Calculated values of Grüneisen parameter and elastic constant C44 for 17 crystals of space group P-3m1 are collected in the table. The calculations used PET-OMAD-S in UPET 0.3.1.

| crystal | Grüneisen parameter at 300 K | C44 (GPa) |
|---|---|---|
| Rb2PdC2 | 1.18 | 4.8 |
| SrCd2Sb2 | 1.52 | 9.6 |
| CaMg2Bi2 | 1.46 | 26.0 |
| CaMg2Sb2 | 1.36 | 28.8 |
| CdPb2Se3 | 2.14 | 29.1 |
| Cd3TeSe2 | 2.37 | 32.2 |
| CdPb2SeS2 | 2.51 | 32.5 |
| Cd2SnS3 | 2.56 | 33.5 |
| In3Pd2 | 2.26 | 35.0 |
| AgPt | 2.27 | 36.5 |
| CaBe2As2 | 1.23 | 37.0 |
| SrZn2P2 | 1.24 | 39.3 |
| Si3Ge | 0.25 | 40.2 |
| Pb3TeSe2 | 2.41 | 43.1 |
| Sn3Te2S | 2.52 | 44.6 |
| Al3Pt2 | 1.97 | 78.5 |
| TaMoC2 | 1.90 | 223.7 |

TaMoC2 shows the highest elastic constant C44 here (223.7 GPa), Rb2PdC2 the lowest (4.8 GPa). Here, knowing the Grüneisen parameter of a crystal says little about its elastic constant C44.